The table below lists the minimum direct gaps of 20 crystals that contain sulfur, calculated with PBE in SIESTA 5.4.2. All calculations started from structures that had been relaxed with r2SCAN. Unlike the other columns, the mean atomic mass followed directly from the formula.

| crystal | structure | mean atomic mass (u) | minimum direct gap (eV) |
|---|---|---|---|
| KYS2 | R-3m | 48.0 | 2.978 |
| AlGaS3 | Cc | 38.6 | 2.336 |
| Zn4CdS5 | P3m1 | 53.4 | 1.663 |
| Ag3AsS3 | R3c | 70.7 | 1.597 |
| Zn5TeSe2S2 | Imm2 | 67.7 | 1.341 |
| Zr2SbAs3S12 | Pm | 50.8 | 1.064 |
| Zr2As3S12N | Pm | 44.8 | 1.057 |
| HfGeSO2 | P4/mmm | 63.0 | 0.969 |
| CuSbS2 | Pnma | 62.4 | 0.845 |
| HfSnSO2 | P4/mmm | 72.3 | 0.708 |
| Pb2TeS | Pmm2 | 143.5 | 0.616 |
| InAgS2 | I-42d | 71.7 | 0.578 |
| BaPdS2 | Imma | 77.0 | 0.531 |
| Cd2HgSeS2 | Cm | 94.8 | 0.511 |
| CsTaS3 | P6_3mc | 82.0 | 0.483 |
| Pb5Se4S | Immm | 138.4 | 0.464 |
| Hf2Sn2SeS7 | Cm | 74.8 | 0.252 |
| SnPb4Te2S3 | I4mm | 129.9 | 0.187 |
| Ge8Te3Se2S3 | C2/m | 76.1 | 0.187 |
| PdPbS2 | Imma | 94.4 | 0.160 |

- As a tendency, a larger minimum direct gap went with a lower mean atomic mass in this table.
- An exception to this was found in Pb2TeS compared with Ge8Te3Se2S3: 0.616 eV against 0.187 eV for the minimum direct gap, which is larger for Pb2TeS, but 143.5 u against 76.1 u for the mean atomic mass, which is higher for Pb2TeS.
- Of the crystals in the table, KYS2 had the largest minimum direct gap (2.978 eV) and PdPbS2 the smallest minimum direct gap (0.160 eV).
- For the 4 crystals that contain lead, the mean minimum direct gap came to 0.357 eV, compared with 1.069 eV for the others.

It was not shown by these calculations that all the crystals can be made. Some of them are only on paper.